**Table of density of states near the Fermi level, work function and mean nearest-neighbour distance for films with (110) faces**

Using the unnamed code with PBEsol, density of states near the Fermi level, work function and mean nearest-neighbour distance were calculated for 15 films with (110) faces. The table gives the results.

| crystal | crystal structure | film | DOS within 0.2 eV of the Fermi level (states/eV per atom) | work function (eV) | mean nearest-neighbour distance (Å) |
|---|---|---|---|---|---|
| NbVN2(110) | Cmc2_1 | 7.9 Å | 0.66 | 2.9 | 2.05 |
| LaInCu2(110) | – | 7 Å, In at the surface | 0.64 | 3.2 | 2.78 |
| Li(110) | – | 10 Å, Li at the surface | 0.51 | 3.3 | 2.90 |
| NbO(110) | – | 8 Å, Nb at the surface | 0.68 | 3.4 | 2.05 |
| TaMoN(110) | P4/nmm | 8.7 Å | 0.48 | 3.9 | 2.12 |
| TiSiGe(110) | Fdd2 | 8.5 Å | 0.51 | 4.3 | 2.55 |
| Ti2TaBi(110) | P4/mmm | 4.9 Å | 1.61 | 4.3 | 2.69 |
| Al3SbP2(110) | – | 12 Å, Sb at the surface | 0.09 | 4.4 | 2.39 |
| TiRu2Si(110) | Heusler | 14.7 Å | 0.31 | 4.4 | 2.54 |
| V2In(110) | I4/mmm | 6.7 Å | 1.26 | 4.5 | 2.48 |
| Al2NiCu(110) | P4/mmm | 10.2 Å | 0.34 | 4.7 | 2.47 |
| Ta5CoMo4(110) | – | 9 Å, Co at the surface | 0.84 | 4.7 | 2.64 |
| Al2NiRu(110) | P4/mmm | 12.6 Å | 0.48 | 4.9 | 2.49 |
| WO2(110) | – | 10 Å, O at the surface | 0.35 | 4.9 | 1.94 |
| FeCo(110) | – | 10 Å, Fe at the surface | 0.66 | 5.0 | 2.39 |

Here the mean nearest-neighbour distance gives no useful hint about the density of states near the Fermi level. With mean nearest-neighbour distances of 2.48 Å and 2.47 Å, V2In(110) and Al2NiCu(110) are close, but their densities of states near the Fermi level of 1.26 states/eV per atom and 0.34 states/eV per atom are not.